Calculations with PET-OMat-S, performed in UPET, provide the outward shift of the neighbours, maximum shift of a host atom and defect formation energy of 8 gallium vacancies, which are shown in the table.

| crystal | crystal structure | defect | mean outward shift of neighbours (Å) | max. shift of a host atom (Å) | defect formation energy (eV) |
|---|---|---|---|---|---|
| Al7Ga | Cmmm | Ga vacancy, cell of 31 atoms | −0.055 | 0.134 | 0.36 |
| Al3Ga5N8 | P3m1 | Ga vacancy (site 5 of 5), cell of 47 atoms | 0.198 | 0.206 | 6.98 |
| Al3GaBiAs3 | R3m | Ga vacancy, cell of 31 atoms | −0.170 | 0.273 | 2.62 |
| GaInN2 | P3m1 | Ga vacancy (site 1 of 2), +1.5% biaxial strain in the (0001) plane, cell of 31 atoms | 0.256 | 0.292 | 6.55 |
| LiGa | Fd-3m | Ga vacancy, cell of 31 atoms | −0.316 | 0.591 | 0.04 |
| ScZrGa2Ge2 | Amm2 | Ga vacancy (site 1 of 2), cell of 35 atoms | −0.055 | 0.155 | 0.83 |
| GaAl3N4 | P-43m | Ga vacancy, cell of 31 atoms | 0.151 | 0.151 | 7.35 |
| AlGa4As4P | Cm | Ga vacancy (site 1 of 4), cell of 29 atoms | −0.227 | 0.242 | 3.22 |

Among the crystals in the table, the Ga vacancy in GaInN2 has the largest outward shift of the neighbours, at 0.256 Å, and the Ga vacancy in LiGa the smallest, at −0.316 Å. In general, the outward shift of the neighbours is larger where the defect formation energy is higher, with some exceptions.

The comparison of the Ga vacancy in AlGa4As4P with the Ga vacancy in Al7Ga runs against this pattern. Although the Ga vacancy in AlGa4As4P has a higher defect formation energy (3.22 eV versus 0.36 eV), its outward shift of the neighbours of −0.227 Å is smaller than that of the Ga vacancy in Al7Ga (−0.055 Å). If the table is divided into the 3 crystals that contain nitrogen and the others, the mean outward shift of the neighbours of the two groups is 0.202 Å and −0.165 Å respectively.